Using CP2K 2026.2 with optB88-vdW, the lattice parameter a and density were calculated for each of 7 crystals of space group I4/mmm that contain gold, and the table records the results.

```
crystal  a (Å)  density (g/cm³)
AuPt2     2.85            19.66
TaAu2     3.46            18.04
HfAu2     3.58            17.01
NbAu2     3.48            15.07
Hf2Au     3.25            15.00
YAu2      3.74            12.66
AuCl      3.79             8.83
```

- The table showed a tendency for the density to be lower in crystals whose lattice parameter a was larger.
- This did not hold for HfAu2 and Hf2Au. Although the lattice parameter a was larger for HfAu2 (3.58 Å) than for Hf2Au (3.25 Å), the density of HfAu2 (17.01 g/cm³) was higher than that of Hf2Au (15.00 g/cm³).
- In this set, the density ranged from 8.83 g/cm³ for AuCl to 19.66 g/cm³ for AuPt2.